Density of states near the Fermi level and Fermi velocity for a set of crystals that contain tellurium

For 7 crystals that contain tellurium, the density of states near the Fermi level and Fermi velocity were calculated with PW91. The calculations were run in FLEUR, and the results are collected in the table below. Each crystal structure had first been relaxed using PBE. The mean atomic mass is determined by the formula and does not depend on the calculations.

| crystal | DOS within 0.2 eV of the Fermi level (states/eV per atom) | mean atomic mass (u) | mean Fermi velocity (×10⁵ m/s) |
|---|---|---|---|
| InTe (rock salt) | 0.50 | 121.2 | 9.3 |
| FeTe (NiAs type) | 1.00 | 91.7 | 2.7 |
| BiTe (rock salt) | 0.83 | 168.3 | 11.5 |
| Cd2TeSe (R-3m) | 0.32 | 107.8 | 4.5 |
| AlAuTe2 (R-3m) | 0.46 | 119.8 | 7.2 |
| CdTe (rock salt) | 0.45 | 120.0 | 5.3 |
| GaInTe2 (R-3m) | 0.45 | 109.9 | 8.5 |

Where the Fermi velocity is higher, the mean atomic mass is mostly higher too. The tendency does not hold for GaInTe2 and CdTe. Of the two, GaInTe2 has the higher Fermi velocity, at 8.5 ×10⁵ m/s compared with 5.3 ×10⁵ m/s. Its mean atomic mass, however, is lower: 109.9 u compared with 120.0 u. The Fermi velocity ranges from 2.7 ×10⁵ m/s for FeTe to 11.5 ×10⁵ m/s for BiTe.